**Films with (010) faces that contain nitrogen: ionisation energy and band gap**

This table covers ionisation energy and band gap for 7 films with (010) faces that contain nitrogen. The numbers come from calculations. They were run in Quantum ESPRESSO 7.5 with PBEsol. The structures came from an earlier relaxation. That relaxation used PBE.

| crystal | crystal structure | film | ionisation energy (eV) | band gap (eV) |
|---|---|---|---|---|
| LiNO2(010) | Imm2 | 12.9 Å | 7.0 | 1.860 |
| SiGeN2O(010) | Cm | 9.0 Å | 6.6 | 1.730 |
| GaInN2(010) | Pmc2_1 | 5.9 Å | 5.2 | 0.872 |
| B2AsN(010) | Cm | 8.4 Å | 5.1 | 0.811 |
| Y3Sc2InN6(010) | – | 7 Å, Y at the surface | 3.4 | 0.723 |
| Sc2AlN3(010) | Immm | 8.9 Å | 3.9 | 0.609 |
| La2YSc2InN6(010) | – | 7 Å, La at the surface | 2.1 | 0.424 |

Among these crystals, LiNO2(010) has the highest ionisation energy. La2YSc2InN6(010) has the lowest one. Compare the ionisation energy with the band gap. Crystals with a higher ionisation energy mostly have a larger band gap too. This is a tendency, not a rule. An exception is Sc2AlN3(010) compared with Y3Sc2InN6(010). Its ionisation energy is higher: 3.9 eV versus 3.4 eV. Its band gap is smaller: 0.609 eV versus 0.723 eV. The mean ionisation energy is 3.1 eV for the 3 crystals that contain scandium. It is 6.0 eV for the remaining ones.